Calculated layer spacing, effective hole mass and effective electron mass of sheets that contain selenium

The following table gives layer spacing, effective hole mass and effective electron mass for 8 sheets that contain selenium. Each value is a calculated one. The method is PBE+D3(BJ), and the program is VASP 6.6.1.

| crystal | form | layer spacing (Å) | hole mass (mₑ) | electron mass (mₑ) |
|---|---|---|---|---|
| Bi2Sb4Te6Se3 | 2 layers | 9.907 | 0.244 | 0.1 |
| BiSb3Te3Se3 | 2 layers | 9.781 | 0.311 | 0.1 |
| Bi2SeS2 | 2 layers | 9.341 | 6.438 | 0.1 |
| In4Te2SeS | 2 layers | 8.639 | 1.650 | 0.2 |
| GaIn3Te2Se2 | 2 layers | 8.580 | 1.681 | 0.2 |
| WSe2 | 4 layers | 6.423 | 0.788 | 0.5 |
| W3Se2S4 | 2 layers | 6.227 | 0.949 | 0.6 |
| Ta2Se5 | 2 layers | 6.198 | 0.482 | 0.4 |

Bi2Sb4Te6Se3 has the largest layer spacing in the table, 9.907 Å. Ta2Se5 has the smallest, 6.198 Å. The layer spacing tends to fall as the effective electron mass rises. When the effective electron mass is larger, the layer spacing is mostly smaller.

An exception is WSe2. Its effective electron mass of 0.5 mₑ is larger than the 0.4 mₑ of Ta2Se5. Its layer spacing of 6.423 Å is larger than the 6.198 Å of Ta2Se5. We can split the table in two. The 3 crystals that contain bismuth average 9.676 Å in layer spacing. The others average 7.213 Å.